Listed below are 11 films with (11-20) faces with their mean nearest-neighbour distance, surface energy and band gap, all calculated in the unnamed code with r2SCAN+D3(BJ).

```
crystal	crystal structure	film	mean nearest-neighbour distance (Å)	surface energy (J/m²)	band gap (eV)
Ag(11-20)	P6_3/mmc	7.2 Å	2.810	1.4	0.00
MgZn2N2(11-20)	P-3m1	9.9 Å	1.928	2.1	0.81
ScGaCu2O4(11-20)	P-3m1	4.6 Å	1.848	1.4	1.07
VSi2(11-20)	P6_222	9.8 Å	2.445	2.8	0.00
ScAlO3(11-20)	R3c	7.7 Å	1.889	1.9	4.33
Sr2N(11-20)	R-3m	3.8 Å	2.351	0.5	0.00
Zn2BeTeSe2(11-20)	P3m1	9.9 Å	2.330	0.6	2.48
Zn2SeS(11-20)	P3m1	7.8 Å	2.305	0.6	2.98
ScAl2InN4(11-20)	P3m1	5.0 Å	1.912	2.0	1.50
Mg3N2(11-20)	R-3c	8.1 Å	2.031	2.0	0.75
MgTiO3(11-20)	R3c	10.1 Å	1.874	1.8	3.30
```

The 3 crystals that contain oxygen have a mean band gap of 2.90 eV. The others average 1.06 eV. A larger band gap mostly goes with a smaller mean nearest-neighbour distance. Compared with MgZn2N2(11-20), Zn2BeTeSe2(11-20) has the larger band gap (2.48 eV against 0.81 eV) and still the larger mean nearest-neighbour distance (2.330 Å against 1.928 Å).